Crystals that contain lead: volume per atom and density

Here we compare 13 crystals that contain lead. We calculate their volume per atom and density with SevenNet-l3i5, using SevenNet. Unlike the other columns, the mean atomic mass is not a calculated result but follows from the formula.

```
crystal,volume per atom (Å³),mean atomic mass (u),density (g/cm³)
Cs2SnPbBr6 (I4/mmm),42.25,107,4.21
Sn3PbSeS3 (Immm),26.12,92,5.87
Si2PbN4 (Cc),12.19,46,6.22
Sr2SnPbO6 (P4/mmm),14.87,60,6.67
PbBrF (P4/nmm),25.13,102,6.74
TiPbSeO2 (P4/mmm),16.72,73,7.27
ScNbPb2O6 (Pmm2),14.40,65,7.48
SrSn2PbO6 (Pmn2_1),13.91,63,7.50
SnPb2O4 (P4_2/mbc),18.31,85,7.73
RuPbO3 (P6_3/mmc),13.05,71,9.07
TaPbSe2 (P-6m2),24.82,137,9.13
TaAlPb2O6 (Amm2),12.59,72,9.48
CdPtPb (half-Heusler),24.84,172,11.47
```

On the whole, the crystals with the larger volume per atom also have the higher mean atomic mass. Sr2SnPbO6 and TaAlPb2O6 break the tendency. The volume per atom is larger for Sr2SnPbO6 (14.87 Å³, against 12.59 Å³), while the mean atomic mass is lower for Sr2SnPbO6 (60 u, against 72 u).